What follows is a table of defect formation energy, outward shift of the neighbours and maximum shift of a host atom for 21 point defects in crystals that contain bismuth, all of it calculated with MACE-MPA-0 in MACE.

| crystal | crystal structure | defect | defect formation energy (eV) | mean outward shift of neighbours (Å) | max. shift of a host atom (Å) |
|---|---|---|---|---|---|
| Mg14SiBi | Amm2 | Mg vacancy (site 6 of 7), cell of 31 atoms | 0.2 | -0.146 | 2.50 |
| BiSbTe2Se | – | Bi vacancy, sheet, cell of 19 atoms | 1.8 | 0.083 | 1.83 |
| NaTi2BiO6 | R3 | Na-on-Ti antisite (6-fold site), cell of 30 atoms | 8.1 | 0.267 | 0.55 |
| GeBi2Te2Se2 | – | Te vacancy (6-fold site), sheet, cell of 27 atoms | 1.4 | -0.202 | 0.48 |
| Ba6Bi3O2 | I4/mmm | O vacancy, cell of 32 atoms | 4.3 | 0.241 | 0.37 |
| Ba2TaBiO6 | R-3 | Ta-on-Bi antisite, cell of 40 atoms | -2.8 | -0.279 | 0.36 |
| GaBiO3 | R3c | Bi-on-Ga antisite, cell of 30 atoms | 3.3 | 0.255 | 0.35 |
| Pt3Bi2S2 | I2_13 | S vacancy, cell of 27 atoms | 2.1 | -0.198 | 0.31 |
| Ti4GaBiC2 | P-6m2 | Ga-on-C antisite, cell of 32 atoms | 3.4 | 0.251 | 0.29 |
| Mg2BiSb3O12 | Cmm2 | O vacancy (site 2 of 6), cell of 35 atoms | 2.9 | 0.211 | 0.28 |
| ScGeBiTe4 | – | Ge-on-Te antisite (next to 3 Bi and 3 Ge), sheet, cell of 28 atoms | 1.3 | -0.212 | 0.28 |
| KBiS2 | R-3m | Bi-on-S antisite, cell of 28 atoms | 2.3 | 0.152 | 0.27 |
| Bi3SbSe6 | – | Se vacancy (site 3 of 6), sheet, cell of 19 atoms | 1.8 | -0.136 | 0.27 |
| BiSb3Te2Se4 | – | Sb vacancy (site 3 of 3), sheet, cell of 19 atoms | 1.6 | -0.012 | 0.25 |
| GeBi2Te4 | – | Bi-on-Ge antisite, sheet, cell of 28 atoms | -0.4 | 0.182 | 0.19 |
| Y2NiPdBi2 | R3m | Bi vacancy (4-fold site), cell of 23 atoms | 3.3 | 0.049 | 0.16 |
| TlBiS2 | R-3m | S vacancy, cell of 27 atoms | 1.5 | 0.099 | 0.15 |
| LaPtBi | half-Heusler | Pt vacancy, cell of 23 atoms | 1.2 | -0.051 | 0.11 |
| BiSbSe3 | – | Bi-on-Se antisite (next to 3 Bi), sheet, cell of 35 atoms | 1.1 | -0.055 | 0.08 |
| Bi2Sb2Te5Se | – | Te-on-Sb antisite (next to 6 Te), sheet, cell of 20 atoms | 0.8 | -0.035 | 0.06 |
| YPdBi | half-Heusler | Bi vacancy, cell of 23 atoms | 3.3 | 0.040 | 0.04 |

Crystals with a higher defect formation energy mostly turn out to have a larger outward shift of the neighbours as well. The S vacancy in Pt3Bi2S2 and the Bi-on-Ge antisite in GeBi2Te4 break the pattern. With 2.1 eV, the S vacancy in Pt3Bi2S2 has the higher defect formation energy (against -0.4 eV for the Bi-on-Ge antisite in GeBi2Te4), while its outward shift of the neighbours of -0.198 Å is smaller than the 0.182 Å of the Bi-on-Ge antisite in GeBi2Te4. The largest outward shift of the neighbours in the table belongs to the Na-on-Ti antisite in NaTi2BiO6, at 0.267 Å, and the smallest to the Ta-on-Bi antisite in Ba2TaBiO6, at -0.279 Å.